## Calculated substitution energy and distance to the site's neighbours for indium-doped crystals

For 9 indium-doped crystals, the substitution energy and distance to the site's neighbours were calculated with PET-OMat-S+D3(BJ), using UPET. The results are given in the following table.

```
crystal    crystal structure                      defect  substitution energy (eV)  mean distance to neighbours (Å)
ZrSnSeS3                P3m1  In-doped, cell of 24 atoms                      0.51                           2.6240
BaTiO3                   R3m  In-doped, cell of 35 atoms                      5.87                           2.1445
Cd2HgSeS2               P3m1  In-doped, cell of 24 atoms                     -0.70                           2.5850
ZrTiSn2O6                R3m  In-doped, cell of 40 atoms                      5.94                           2.0863
PbI2                  P6_3mc  In-doped, cell of 24 atoms                      0.82                           3.1660
SiGe3O8                   C2  In-doped, cell of 24 atoms                      3.28                           2.0450
MgCd2S3               P6_3mc  In-doped, cell of 36 atoms                      0.68                           2.5110
Si3Ge3N8                Imm2  In-doped, cell of 28 atoms                      2.69                           2.0346
Si4SnC5                  R3m  In-doped, cell of 40 atoms                      0.94                           2.1295
```

The distance to the site's neighbours ranges from 2.0346 Å for In-doped Si3Ge3N8 to 3.1660 Å for In-doped PbI2. The data indicate that a lower substitution energy is usually found alongside a larger distance to the site's neighbours. Against the tendency, In-doped BaTiO3 shows a larger distance to the site's neighbours than In-doped Si3Ge3N8 (2.1445 Å against 2.0346 Å) together with a higher substitution energy (5.87 eV against 2.69 eV).